**Density and mean nearest-neighbour distance for crystals of space group P6_3/mmc**

This page collects calculated density and mean nearest-neighbour distance for 11 crystals of space group P6_3/mmc. The calculations used PET-OMAD-S as implemented in UPET. Mean atomic masses come directly from the formulas, not from the calculations.

| crystal | density (g/cm³) | mean nearest-neighbour distance (Å) | mean atomic mass (u) |
|---|---|---|---|
| BaTaTe3 | 7.598 | 2.9753 | 140 |
| GaMo2C | 8.728 | 2.2604 | 68 |
| Rh5B4 | 9.741 | 2.1132 | 62 |
| PbS | 6.329 | 2.8594 | 120 |
| BaSn3 | 6.686 | 3.1828 | 123 |
| Mg3Cd | 3.638 | 3.0800 | 46 |
| Mg2CdPt | 7.717 | 2.6909 | 89 |
| CaGa2P2 | 3.904 | 2.5090 | 48 |
| SrMg2 | 2.479 | 3.3438 | 45 |
| Nb3Sn | 8.952 | 2.8351 | 99 |
| Cu3Sn | 9.288 | 2.6012 | 77 |

Across the table the mean nearest-neighbour distance ranges from 2.1132 Å for Rh5B4 to 3.3438 Å for SrMg2. The density mostly runs against the mean nearest-neighbour distance. A crystal whose mean nearest-neighbour distance is larger usually has a lower density. The tendency does not hold for BaTaTe3 and CaGa2P2. With a mean nearest-neighbour distance of 2.9753 Å against 2.5090 Å, BaTaTe3 still has a density of 7.598 g/cm³, which is higher than the 3.904 g/cm³ of CaGa2P2. The same happens for Cu3Sn compared with GaMo2C. With 2.6012 Å against 2.2604 Å, Cu3Sn has the larger mean nearest-neighbour distance of the two, while its density (9.288 g/cm³) is higher than that of GaMo2C (8.728 g/cm³).